## A table of maximum gap near the Fermi level, distance to the site's neighbours and maximum atomic spin moment for point defects in crystals that contain tin

Each row of the table is one of 8 point defects in crystals that contain tin. The maximum gap near the Fermi level, distance to the site's neighbours and maximum atomic spin moment are given for each. The calculations used PBEsol and were run in VASP 6.6.1.

| crystal | crystal structure | defect | max. gap near the Fermi level (eV) | mean distance to neighbours (Å) | max. spin moment of an atom (μB) |
|---|---|---|---|---|---|
| Cu2ZnSnS4 | I-4 | Cr-doped, cell of 32 atoms | 0.311 | 2.224 | 2.140 |
| Si3SnO8 | Cmmm | N-doped, cell of 48 atoms | 2.034 | 1.870 | 0.574 |
| MgSnP2S6 | – | Si-doped, sheet, cell of 30 atoms | 1.577 | 2.146 | 0.066 |
| Mg2SiSnN4 | I-4 | Cu-doped, cell of 32 atoms | 1.277 | 2.041 | 0.454 |
| BaSnF6 | R-3 | In-doped, cell of 32 atoms | 5.566 | 2.063 | 0.130 |
| SiGeSnN4 | Cc | Ga-doped, cell of 28 atoms | 1.670 | 1.879 | 0.114 |
| SnS2 | – | As-doped, sheet, cell of 36 atoms | 1.029 | 2.712 | 0.198 |
| K4SnTe4 | P-43m | 6.25% As | 0.385 | 2.565 | 0.325 |

The distance to the site's neighbours and the maximum gap near the Fermi level tend to move in opposite directions in this table. A crystal with a larger distance to the site's neighbours will most often have a smaller maximum gap near the Fermi level. A few may break the pattern. Here is a case that breaks the rule. In-doped BaSnF6 has a distance to the site's neighbours of 2.063 Å, Ga-doped SiGeSnN4 one of 1.879 Å. So the distance to the site's neighbours is larger for In-doped BaSnF6. Its maximum gap near the Fermi level is 5.566 eV, though, and that is larger than 1.670 eV for Ga-doped SiGeSnN4.

Look also at As-doped SnS2 and Cr-doped Cu2ZnSnS4. Here As-doped SnS2 has the larger distance to the site's neighbours of the two, with 2.712 Å against 2.224 Å. Still, its maximum gap near the Fermi level of 1.029 eV is larger than the 0.311 eV found for Cr-doped Cu2ZnSnS4. The mean distance to the site's neighbours is 1.930 Å for the 3 crystals that contain silicon. It is 2.342 Å for the others in the table. Look at one pair: Cu-doped Mg2SiSnN4 and In-doped BaSnF6. The distance to the site's neighbours hardly differs (2.041 Å, 2.063 Å). The maximum gap near the Fermi level differs a good deal (1.277 eV, 5.566 eV). For As-doped SnS2 the distance to the site's neighbours is 2.712 Å. No crystal in the table goes above that. For N-doped Si3SnO8 it is 1.870 Å, and none goes below.